## Table: change in volume per atom, distance to the site's neighbours and maximum gap near the Fermi level for point defects in crystals that contain titanium

The table lists 10 point defects in crystals that contain titanium. For each, the change in volume per atom, distance to the site's neighbours and maximum gap near the Fermi level come from r2SCAN calculations run in VASP 6.6.1.

| crystal | crystal structure | defect | change in volume (%) | mean distance to neighbours (Å) | max. gap near the Fermi level (eV) |
|---|---|---|---|---|---|
| TiNbSbO6 | P-1 | 8.33% N | 1.75 | 2.08 | 1.14 |
| TiSi3O8 | P2/m | 6.25% N | 0.91 | 1.82 | 1.45 |
| TiSn3SeS7 | Cm | Al-doped, cell of 24 atoms | -2.80 | 2.44 | 0.55 |
| BaTiO3 | P4mm | Rb-doped, cell of 40 atoms | 1.02 | 2.89 | 2.36 |
| BaSrTi2O6 | P4mm | 4.17% N | 0.30 | 1.94 | 1.55 |
| TiSiC2 | P3m1 | Sb-doped, cell of 48 atoms | 1.77 | 2.11 | 1.07 |
| Ti2GaCuO6 | R3 | Pd-doped, cell of 40 atoms | 1.29 | 2.20 | 0.49 |
| TiGeO4 | P-42_1m | Sc-doped, cell of 24 atoms | 2.30 | 2.07 | 2.17 |
| Ba2ZrTiO6 | Fm-3m | Ta-doped, cell of 40 atoms | -0.72 | 2.02 | 2.71 |
| TiSi4C5 | R3m | Al-doped, cell of 40 atoms | 0.86 | 1.99 | 0.86 |

The maximum gap near the Fermi level ranges from 0.49 eV for Pd-doped Ti2GaCuO6 to 2.71 eV for Ta-doped Ba2ZrTiO6. Across these crystals, the distance to the site's neighbours says little about the maximum gap near the Fermi level. Averaged over the 3 crystals that contain barium, the maximum gap near the Fermi level is 2.21 eV, against 1.10 eV for the rest.